Below are the Young's modulus and elastic constant C12 of 14 crystals of two elements. Each value comes from a SevenNet-l3i5 calculation carried out in SevenNet.

| crystal | Young's modulus (GPa) | C12 (GPa) |
|---|---|---|
| Ta4C5 (I4/m) | 386.6 | 131.1 |
| Co2Si (antifluorite) | 188.7 | 141.4 |
| Ni5Pd (P-6m2) | 183.9 | 194.9 |
| GaNi3 (Cu3Au type) | 181.0 | 160.9 |
| Ni2Si (antifluorite) | 132.4 | 123.6 |
| Co4N (Pm-3m) | 129.6 | 171.7 |
| MnCu3 (Cu3Au type) | 108.8 | 116.3 |
| Si7Ge5 (P3m1) | 105.5 | 55.5 |
| Zr3C (P6_322) | 98.0 | 56.6 |
| GdSb (rock salt) | 69.2 | 15.7 |
| MnZn3 (Cu3Au type) | 69.0 | 93.4 |
| Sc3Tl (Cu3Au type) | 53.6 | 63.5 |
| Th5Sn3 (P6_3/mcm) | 49.1 | 62.8 |
| HgS (wurtzite) | 36.8 | 43.1 |

The Young's modulus and the elastic constant C12 largely go together: a higher Young's modulus usually comes with a higher elastic constant C12. One exception is Ta4C5, which has a higher Young's modulus than Co4N (386.6 GPa against 129.6 GPa) but a lower elastic constant C12 (131.1 GPa against 171.7 GPa).

The Young's modulus ranges from 36.8 GPa for HgS up to 386.6 GPa for Ta4C5. The comparison of GdSb with MnZn3 shows that a similar Young's modulus (69.2 GPa and 69.0 GPa) does not imply a similar elastic constant C12 (15.7 GPa and 93.4 GPa).